What follows is a table of volume per atom, formation energy and density for 11 crystals that contain oxygen, computed with MACE at the MACE-MPA-0 level.

```
crystal        structure  volume per atom (Å³)  formation energy (eV/atom)  density (g/cm³)
KNa2Nb3O9           P3m1                  13.3                      −2.578              4.2
BaSrSb4O12          P2/m                  15.7                      −2.093              5.3
NaNO2               Imm2                  14.0                      −1.034              2.0
BaSrTiPbO6            Cm                  14.2                      −2.526              6.7
La2Y2Sc3AlO12        P-4                  12.5                      −3.524              5.4
DyTaO4              P2/c                  12.6                      −3.455              8.9
Si3GeO8               C2                  15.7                      −2.680              2.5
SiO2                  Cm                  19.3                      −2.970              1.7
PrAlO3              R-3c                  11.0                      −3.403              6.5
GeSnO4            P6_3mc                  25.5                      −1.509              2.8
Hf5N5O2             C2/m                  11.6                      −2.205             11.8
```

Across the table, crystals with a larger volume per atom tend to have a lower density, although the trend is not strict. An example that runs the other way is BaSrSb4O12, whose volume per atom of 15.7 Å³ is larger than the 14.0 Å³ of NaNO2, while its density, 5.3 g/cm³, is higher than the 2.0 g/cm³ found for NaNO2. Density is the mean atomic mass divided by the volume per atom, so BaSrSb4O12 can be denser than NaNO2 while having the larger volume per atom, provided its atoms are heavy enough. This is the case here, with a mean atomic mass of 50 u for BaSrSb4O12 against 17 u for NaNO2.